Data for crystals of space group Pmm2: density and shear modulus

The following table contains calculated values of the density and shear modulus for 8 crystals of space group Pmm2. The calculations were carried out in LAMMPS 22 Jul 2025 with EAM.

```
crystal,density (g/cm³),shear modulus (GPa)
FeCoNi2,8.6,63.6
Co2Ni2PdPt3,15.0,61.2
FeCoNi2PdPt3,15.0,59.0
FeCo2Ni,8.6,56.3
FeCo2Pd,9.5,47.4
FeCo2Pt,13.2,44.6
Fe8Co4NiPd3,9.0,43.7
CoCuAg2,9.6,33.8
```

- Along FeCo2Ni 8.6 g/cm³, FeCo2Pd 9.5 g/cm³, FeCo2Pt 13.2 g/cm³, where only one element moves down its group, each step is accompanied by a rise in the density.
- Within this table, the density gives no clear indication of the shear modulus.
- The density is nearly the same for FeCo2Pd and CoCuAg2, at 9.5 g/cm³ and 9.6 g/cm³. Their shear modulus, however, is 47.4 GPa and 33.8 GPa.

The calculations do not establish that every crystal listed can be made. Some are hypothetical and exist only on paper.